Calculated mean nearest-neighbour distance, minimum optical phonon frequency and maximum zone-centre phonon frequency without LO shift for crystals that contain gallium

Here are calculated values for 8 crystals that contain gallium, covering mean nearest-neighbour distance, minimum optical phonon frequency and maximum zone-centre phonon frequency without LO shift, obtained with MACE-MPA-0+D3(BJ) using MACE 0.3.16. The mean atomic mass in the table is not a calculated result but follows directly from the formula.

| crystal | mean nearest-neighbour distance (Å) | min. optical phonon at Γ (cm⁻¹) | mean atomic mass (u) | max. phonon at Γ, no LO shift (cm⁻¹) |
|---|---|---|---|---|
| Mg2ScGa3O8 (Cm) | 1.9529 | 98.61 | 30.77 | 681.0 |
| ScGa2InO6 (R3) | 1.9735 | 146.37 | 39.52 | 631.2 |
| GaCuS2 (R-3m) | 2.1917 | 75.92 | 49.35 | 451.3 |
| LuGaO3 (P6_3/mmc) | 1.9942 | 74.62 | 58.54 | 683.8 |
| AlGaBi2O6 (R-3) | 2.0251 | 72.84 | 61.07 | 682.0 |
| GaSe (R3m) | 2.4493 | 57.88 | 74.35 | 292.5 |
| Ga3In2As5 (Cm) | 2.4999 | 49.26 | 81.34 | 252.5 |
| GaIn7Te4Se4 (Pm) | 2.6948 | 15.21 | 106.23 | 231.6 |

Of all the entries, GaIn7Te4Se4 shows the largest mean nearest-neighbour distance (2.6948 Å) and Mg2ScGa3O8 the smallest (1.9529 Å). On the whole, a higher mean atomic mass goes along with a larger mean nearest-neighbour distance in this set. This does not hold for LuGaO3 and GaCuS2: the mean atomic mass of LuGaO3 is higher (58.54 u compared with 49.35 u), but its mean nearest-neighbour distance is smaller, 1.9942 Å against 2.1917 Å.